Calculations with PBEsol in CP2K 2026.2 provide the ionisation energy and electron affinity of 9 films with (010) faces that contain oxygen, which are given in the table below. Structural relaxation was carried out beforehand, with r2SCAN.

```
crystal          crystal structure    film  ionisation energy (eV)  electron affinity (eV)
KClO3(010)                  P2_1/m   5.6 Å                   6.879                   1.328
LiHC2O2(010)                   P-1   9.4 Å                   6.275                   3.298
NbVO5(010)                      Cm   3.7 Å                   6.994                   4.734
TaVO5(010)                  P2_1/m   3.7 Å                   6.908                   5.080
Na3In2CoO6(010)               C2/m   4.7 Å                   3.535                   3.244
YNbO4(010)                    C2/c  10.9 Å                   7.179                   3.705
CsO(010)                      Immm  12.7 Å                   1.887                   1.069
LiBO2(010)                  P2_1/c   6.6 Å                   6.403                   1.063
ZrHfO4(010)                     Pc  15.7 Å                   7.264                   3.434
```

The electron affinity ranges from 1.063 eV for LiBO2(010) to 5.080 eV for TaVO5(010). In general, a higher ionisation energy goes together with a larger electron affinity.

Not every pair follows this pattern. For ZrHfO4(010) the ionisation energy is 7.264 eV and for TaVO5(010) it is 6.908 eV, so ZrHfO4(010) has the higher ionisation energy, yet the electron affinity of ZrHfO4(010), 3.434 eV, is smaller than the 5.080 eV of TaVO5(010). With ionisation energy values of 6.879 eV and 6.994 eV, KClO3(010) and NbVO5(010) are close in this respect. Their electron affinities, 1.328 eV and 4.734 eV, are not.